We calculated Fermi velocity and density of states near the Fermi level for 11 elemental crystals with WC+SOC in Elk, and the results are collected in the table below. The geometries were taken as relaxed with PBE, a different method from the one used for these results.

| crystal | structure | mean Fermi velocity (×10⁵ m/s) | DOS within 0.2 eV of the Fermi level (states/eV per atom) |
|---|---|---|---|
| Ni | fcc | 2.77 | 1.7 |
| Co | bcc | 3.16 | 1.5 |
| Ti | fcc | 3.40 | 1.7 |
| Ru | bcc | 3.51 | 2.0 |
| Co | fcc | 3.62 | 1.2 |
| Bi | Pm-3m | 11.92 | 0.6 |
| Au | fcc | 12.54 | 0.3 |
| In | Pm-3m | 12.91 | 0.6 |
| Sb | fcc | 13.21 | 0.7 |
| Ag | bcc | 13.59 | 0.3 |
| Ag | fcc | 13.84 | 0.3 |

In most cases a higher density of states near the Fermi level goes along with a lower Fermi velocity. Compare Ru with Co (bcc): Ru has the higher density of states near the Fermi level, 2.0 states/eV per atom against 1.5 states/eV per atom, and still its Fermi velocity is higher, 3.51 ×10⁵ m/s against 3.16 ×10⁵ m/s.